The table covers 11 films with (110) faces. Each row gives minimum direct gap, ionisation energy and electron affinity as calculated with PBE, using VASP.

```
crystal         crystal structure             film  minimum direct gap (eV)  ionisation energy (eV)  electron affinity (eV)
HfC(110)              zinc blende           10.7 Å                      0.4                    3.17                     3.0
RbKAu2(110)               Heusler           14.5 Å                      0.6                    3.44                     2.9
AlSb(110)             zinc blende           13.1 Å                      1.3                    4.82                     4.1
BAs(110)              zinc blende            8.5 Å                      1.3                    5.19                     4.7
AlAs(110)             zinc blende           22.3 Å                      1.6                    5.31                     4.3
CdTe(110)             zinc blende           14.0 Å                      1.1                    5.28                     4.1
MgZn2CdO4(110)               Amm2            7.7 Å                      0.6                    5.28                     4.6
SrCa2BiP(110)              P4/mmm           12.3 Å                      0.6                    3.62                     3.4
AlP(110)              zinc blende           13.6 Å                      1.4                    5.71                     4.6
YPbPSe(110)                P4/mmm           11.8 Å                      0.2                    3.44                     3.3
GeSn(110)             zinc blende  6.5 Å, H-capped                      0.9                    4.68                     3.8
```

Of all the crystals here, BAs(110) comes out with the largest electron affinity (4.7 eV), while RbKAu2(110) has the smallest (2.9 eV). I see a tendency for the ionisation energy to be higher in crystals whose electron affinity is larger. Against this tendency, BAs(110) has a larger electron affinity than AlAs(110) (4.7 eV against 4.3 eV) and yet a lower ionisation energy (5.19 eV against 5.31 eV). Of the crystals in the table, 3 contain aluminium. Their mean electron affinity is 4.3 eV, against 3.7 eV for the others.